Here the mean nearest-neighbour distance and surface energy of 10 films with (0001) faces are shown. Each value was calculated in SevenNet, with SevenNet-l3i5+D3(BJ) as the method.

<table>
<tr><th>crystal</th><th>crystal structure</th><th>film</th><th>mean nearest-neighbour distance (Å)</th><th>surface energy (J/m²)</th></tr>
<tr><td>Si3N4(0001)</td><td>P6_3/m</td><td>7.3 Å</td><td>1.6768</td><td>3.107</td></tr>
<tr><td>Ge3N4(0001)</td><td>P6_3/m</td><td>6.2 Å</td><td>1.7886</td><td>2.216</td></tr>
<tr><td>Al2O3(0001)</td><td>R-3c</td><td>13.0 Å</td><td>1.8162</td><td>2.043</td></tr>
<tr><td>AlGaO3(0001)</td><td>R-3</td><td>8.9 Å</td><td>1.8614</td><td>1.290</td></tr>
<tr><td>Ga2O3(0001)</td><td>R-3c</td><td>9.0 Å</td><td>1.8882</td><td>1.214</td></tr>
<tr><td>GaInO3(0001)</td><td>R-3</td><td>14.1 Å</td><td>1.9995</td><td>1.314</td></tr>
<tr><td>In2O3(0001)</td><td>R-3c</td><td>9.7 Å</td><td>2.0966</td><td>1.298</td></tr>
<tr><td>Y2O3(0001)</td><td>R-3c</td><td>7.5 Å</td><td>2.1677</td><td>1.585</td></tr>
<tr><td>La2O3(0001)</td><td>P-3m1</td><td>6.2 Å</td><td>2.4216</td><td>0.921</td></tr>
<tr><td>SrCd2P2(0001)</td><td>P-3m1</td><td>14.6 Å</td><td>2.7014</td><td>0.694</td></tr>
</table>

When the crystals are compared in pairs, the one with the larger mean nearest-neighbour distance usually has the lower surface energy. An exception to this tendency is formed by Y2O3(0001) and AlGaO3(0001). The mean nearest-neighbour distance of Y2O3(0001) is larger (2.1677 Å against 1.8614 Å), yet its surface energy (1.585 J/m²) is higher than that of AlGaO3(0001) (1.290 J/m²). The highest surface energy in the table is found for Si3N4(0001) (3.107 J/m²), and the lowest surface energy for SrCd2P2(0001) (0.694 J/m²).